### Calculated formation energy, volume per atom and density of crystals that contain nitrogen

The following table collects calculated values of the formation energy, volume per atom and density for 8 crystals that contain nitrogen. Each value was obtained with PBE, as implemented in Quantum ESPRESSO 7.5.

| crystal | structure | formation energy (eV/atom) | volume per atom (Å³) | density (g/cm³) |
|---|---|---|---|---|
| HfWN | Cm | -0.7637 | 13.6 | 15.265 |
| TaVN2 | Pmm2 | -1.1282 | 9.8 | 10.954 |
| TaNb2N3 | Cm | -1.1653 | 10.9 | 10.354 |
| InBi2N3 | I4/mmm | 0.6299 | 16.3 | 9.743 |
| Hf2Ti2VN5 | R-3m | -1.5427 | 10.3 | 9.258 |
| La3YN4 | Pm-3m | -1.3459 | 17.8 | 6.549 |
| Ga2InAsN2 | I-4m2 | -0.0248 | 16.7 | 5.903 |
| In4AsP2N | R3m | -0.0204 | 24.4 | 5.186 |

The density and the volume per atom tend to move in opposite directions. The tendency does not hold for HfWN and Hf2Ti2VN5: HfWN has the higher density, 15.265 g/cm³ against 9.258 g/cm³, but a larger volume per atom, 13.6 Å³ against 10.3 Å³. HfWN has the larger volume per atom and yet the higher density. This follows from the mean atomic mass, which is 125 u for HfWN against 57 u for Hf2Ti2VN5. Density equals mean atomic mass divided by volume per atom. The heavier atoms of HfWN more than make up for the extra volume. The volume per atom ranges from 9.8 Å³ for TaVN2 to 24.4 Å³ for In4AsP2N.

Whether each of these crystals can actually be made is not shown by such calculations. Some are known only on paper.